### Calculated distance to the site's neighbours and change in volume per atom of point defects in crystals that contain lead

We consider here 10 point defects in crystals that contain lead, whose distance to the site's neighbours and change in volume per atom were computed with PBEsol in VASP and are listed in the table that follows.

| crystal | crystal structure | defect | mean distance to neighbours (Å) | change in volume (%) |
|---|---|---|---|---|
| Pb3TeSe2 | P-3m1 | 8.33% Ga, −1.5% biaxial strain in the (0001) plane | 2.9905 | -1.4 |
| Pb2SeS | R-3m | 25% P, +1.5% biaxial strain in the (0001) plane | 2.9226 | -1.3 |
| Ni3Pb2S2 | R-3m | Sn-doped, −1.5% biaxial strain in the (0001) plane, cell of 28 atoms | 2.6532 | -1.0 |
| Pb4SeS3 | Pm-3m | As-doped, cell of 32 atoms | 2.9227 | -0.9 |
| MgSn2Pb3Se6 | P3m1 | 11.1% Sb | 2.9137 | -0.6 |
| Ca6Pb2SeN | Fm-3m | P-doped, cell of 40 atoms | 2.6975 | -0.2 |
| Ta3Pb | Pm-3n | 16.7% Nb | 3.0898 | -0.1 |
| SnPb4S5 | I4/mmm | 12.5% Bi | 2.9167 | 0.1 |
| CaPbS2 | R-3m | Se-doped, cell of 28 atoms | 2.9564 | 0.8 |
| Ag5Pb2O6 | P-31m | Cl-doped, cell of 26 atoms | 2.7220 | 6.0 |

The extremes of distance to the site's neighbours are found in Ta3Pb with 16.7% Nb (3.0898 Å) and Sn-doped Ni3Pb2S2 (2.6532 Å). One looks in vain here for a systematic link between the change in volume per atom and the distance to the site's neighbours.